## Calculated values of minimum direct gaps for crystals of space group I-42d

Calculations with PBEsol in GPAW with local orbitals gave the minimum direct gaps of 6 crystals of space group I-42d, which are listed in the table. The calculations used structures relaxed beforehand with HSE06. The mean atomic mass in the table was not a calculated result but followed from the formula.

| crystal | mean atomic mass (u) | minimum direct gap (eV) |
|---|---|---|
| GeSe2 | 76.9 | 1.9 |
| MgGeP2 | 39.7 | 1.4 |
| ZnGeP2 | 50.0 | 1.3 |
| AlAgTe2 | 97.5 | 1.1 |
| ZnSnP2 | 61.5 | 0.8 |
| CuBSe2 | 58.1 | 1.6 |

Across the entries, the mean atomic mass and the minimum direct gap varied without a clear pattern between them. Averaged over the 3 crystals that contain phosphorus, the minimum direct gap was 1.2 eV, against 1.5 eV for the rest.